## Films with (110) faces that contain cadmium compared by surface energy, work function and density of states near the Fermi level

Calculated with PBEsol in VASP, the surface energy, work function and density of states near the Fermi level of 21 films with (110) faces that contain cadmium are collected in the table below.

| crystal | crystal structure | film | surface energy (J/m²) | work function (eV) | DOS within 0.2 eV of the Fermi level (states/eV per atom) |
|---|---|---|---|---|---|
| ScCd(110) | CsCl type | 12.3 Å | 1.277 | 3.935 | 1.22 |
| CdCoIrSi(110) | P4mm | 4.0 Å | 1.855 | 4.712 | 1.17 |
| CaLaCd2(110) | Heusler | 8.1 Å | 0.833 | 3.267 | 1.01 |
| ZrCd2(110) | I4/mmm | 8.8 Å | 1.312 | 3.945 | 0.86 |
| Mn2CdSi(110) | P4/mmm | 3.9 Å | 1.513 | 4.352 | 0.83 |
| MnCdCoSi(110) | P4mm | 5.8 Å | 1.700 | 4.528 | 0.77 |
| SrCd(110) | CsCl type | 14.0 Å | 0.591 | 2.897 | 0.75 |
| ScAlCdAg(110) | F-43m | 4.7 Å | 1.119 | 4.139 | 0.74 |
| CdCoNiGe(110) | P4mm | 8.0 Å | 1.252 | 4.572 | 0.67 |
| MnAlCdCu(110) | P4mm | 8.0 Å | 1.455 | 4.446 | 0.57 |
| Li3Cd(110) | Fm-3m | 9.3 Å | 0.656 | 3.324 | 0.56 |
| YCdPt(110) | I4mm | 10.3 Å | 0.995 | 3.835 | 0.48 |
| CdPtPb(110) | half-Heusler | 9.2 Å | 0.815 | 4.265 | 0.47 |
| Li2TlCd(110) | F-43m | 9.5 Å | 0.704 | 3.960 | 0.41 |
| LiCdAg2(110) | P4/mmm | 6.8 Å | 0.815 | 4.032 | 0.38 |
| CdAg(110) | CsCl type | 11.7 Å | 0.896 | 4.529 | 0.37 |
| ZnCdPt2(110) | P4/mmm | 6.1 Å | 1.562 | 4.787 | 0.30 |
| CdAgSb(110) | half-Heusler | 4.6 Å | 0.589 | 4.083 | 0.20 |
| CdSnSe2(110) | P4/mmm | 11.6 Å | 0.277 | 4.287 | 0.19 |
| CdSe(110) | rock salt | 12.0 Å | 0.550 | 5.033 | 0.14 |
| Cd2SeS(110) | P4/mmm | 11.0 Å | 0.303 | 5.147 | 0.08 |

As a general tendency, a higher surface energy goes with a higher density of states near the Fermi level in this table. One exception: ZnCdPt2(110) has the higher surface energy (1.562 J/m² against 0.591 J/m² for SrCd(110)), yet its density of states near the Fermi level (0.30 states/eV per atom) is lower than that of SrCd(110) (0.75 states/eV per atom). Another departure from the trend involves MnAlCdCu(110) and CaLaCd2(110). Although the surface energy of MnAlCdCu(110) is higher (1.455 J/m² versus 0.833 J/m²), its density of states near the Fermi level of 0.57 states/eV per atom is lower than the value of 1.01 states/eV per atom for CaLaCd2(110). At the top of the density of states near the Fermi level range sits ScCd(110) with 1.22 states/eV per atom. At the bottom is Cd2SeS(110) with 0.08 states/eV per atom. Of the crystals in the table, 3 contain selenium. Their mean density of states near the Fermi level is 0.14 states/eV per atom, compared with 0.65 states/eV per atom for the remainder. ScCd(110) and CdCoNiGe(110) have nearly the same surface energy (1.277 J/m² and 1.252 J/m²) but clearly different densities of states near the Fermi level (1.22 states/eV per atom and 0.67 states/eV per atom).